## Computed Young's modulus and mean nearest-neighbour distance of crystals that contain zirconium

We calculated the Young's modulus and mean nearest-neighbour distance of 12 crystals that contain zirconium with SevenNet-0. The calculations were run in SevenNet, and the results are collected in the table below.

```
crystal     structure  Young's modulus (GPa)  mean nearest-neighbour distance (Å)
ZrTiW2Si4        Pmm2                    128                                 2.59
Zr4CN            P2/c                    133                                 2.27
ZrHfW3Mo          R3m                    125                                 2.85
Zr2CO           Fd-3m                    209                                 2.31
ZrNb3O8          P2/m                    156                                 2.04
Zr2Hf3N5         C2/m                    260                                 2.25
Sr2ZrMnO6      P4/mmm                    192                                 2.13
K2ZrZnSe4       F-43m                      9                                 2.95
Ba8ZrHfO12        R-3                     94                                 2.38
ZrHf2TiN4         R3m                    272                                 2.21
Zr3Au4            R-3                     51                                 2.81
Zr2NbO6         P-3m1                    223                                 2.18
```

Broadly, the Young's modulus moves against the mean nearest-neighbour distance: a larger mean nearest-neighbour distance mostly goes with a lower Young's modulus. One exception is Zr2Hf3N5. Its mean nearest-neighbour distance is larger than that of ZrNb3O8 (2.25 Å against 2.04 Å), yet its Young's modulus is higher (260 GPa against 156 GPa). The mean nearest-neighbour distance hardly differs between Zr4CN and Zr2Hf3N5, at 2.27 Å and 2.25 Å. Their Young's moduli, 133 GPa and 260 GPa, differ clearly.